This entry collects the mean nearest-neighbour distance and minimum direct gap of 6 sheets that contain indium. All values come from PBE+D3 calculations run in SIESTA.

```
crystal             form  mean nearest-neighbour distance (Å)  minimum direct gap (eV)
InBi2SbTe6  single layer                               3.0531                      0.9
InAgI4          2 layers                               2.9711                      0.7
GaInTe2     single layer                               2.7193                      1.4
In2S3       single layer                               2.6087                      1.2
Ga2In2Se3S  single layer                               2.5579                      1.7
GaInS2      single layer                               2.4707                      2.0
```

No crystal here exceeds GaInS2 in minimum direct gap, and none falls below InAgI4, whose value of 0.7 eV compares with 2.0 eV for GaInS2. Crystals with a larger minimum direct gap tend to have a smaller mean nearest-neighbour distance, though the trend is not strict. Not every pair follows it, however. For InBi2SbTe6 the minimum direct gap is 0.9 eV and for InAgI4 it is 0.7 eV, so InBi2SbTe6 has the larger minimum direct gap, but its mean nearest-neighbour distance of 3.0531 Å is larger than the 2.9711 Å found for InAgI4. Separating out the 3 crystals that contain gallium gives a mean minimum direct gap of 1.7 eV for that group and 0.9 eV for the remainder.